Point defects in crystals that contain carbon: maximum shift of a host atom and outward shift of the neighbours

For 9 point defects in crystals that contain carbon, the table gives the maximum shift of a host atom and outward shift of the neighbours obtained from PBE calculations in GPAW.

| crystal | crystal structure | defect | max. shift of a host atom (Å) | mean outward shift of neighbours (Å) |
|---|---|---|---|---|
| Ge2SnPb2C | P3m1 | Sn vacancy, cell of 23 atoms | 2.636 | -2.64 |
| Si2Pb3C3 | – | Pb vacancy (next to 3 C), sheet, cell of 31 atoms | 0.384 | -0.05 |
| Si3GeSnC3 | P3m1 | C vacancy (next to 1 Si), cell of 31 atoms | 0.170 | -0.04 |
| Ca2Si3C | R32 | Ca vacancy (next to 4 C, 6 Ca and 10 Si), cell of 23 atoms | 0.192 | -0.03 |
| ZrSi5C6 | R3 | Si vacancy (site 3 of 3), cell of 23 atoms | 0.154 | 0.11 |
| Si4GeC5 | R3m | Si-on-C antisite (site 3 of 5), cell of 40 atoms | 0.322 | 0.21 |
| Ga2CS | P3m1 | Ga vacancy (4-fold site), +2% biaxial strain in the (0001) plane, cell of 35 atoms | 0.289 | 0.29 |
| Si2SnC3 | P3m1 | Si vacancy (site 2 of 2), cell of 23 atoms | 0.374 | 0.32 |
| NbGaC2 | P6_3mc | Ga vacancy, cell of 31 atoms | 0.663 | 0.32 |

Across this set, the maximum shift of a host atom does not follow the outward shift of the neighbours in any clear way. On average, the outward shift of the neighbours is -0.82 Å for the 3 crystals that contain germanium and 0.16 Å for the rest.